**Sheets that contain indium, effective electron mass and minimum direct gap**

The numbers in this table are calculated, not measured: effective electron mass and minimum direct gap for 7 sheets that contain indium, from PBE runs in CP2K.

| crystal | electron mass (mₑ) | minimum direct gap (eV) |
|---|---|---|
| InBCO | 0.52 | 0.810 |
| InBi2SbTe6 | 0.26 | 0.887 |
| InBi2SbS6 | 0.26 | 1.339 |
| InGe2SbS5 | 0.21 | 0.909 |
| In4Se3S | 0.20 | 1.494 |
| InBi2SbSe6 | 0.19 | 1.141 |
| In4N3Cl3 | 0.13 | 0.821 |

The minimum direct gap runs from 0.810 eV for InBCO up to 1.494 eV for In4Se3S. In this table, minimum direct gap and effective electron mass don't show any clear relation. InBCO and In4N3Cl3 have nearly the same minimum direct gap (0.810 eV and 0.821 eV) but clearly different effective electron masses: 0.52 mₑ and 0.13 mₑ. On average, the minimum direct gap is 1.247 eV for the 3 crystals that contain sulfur and 0.915 eV for the others.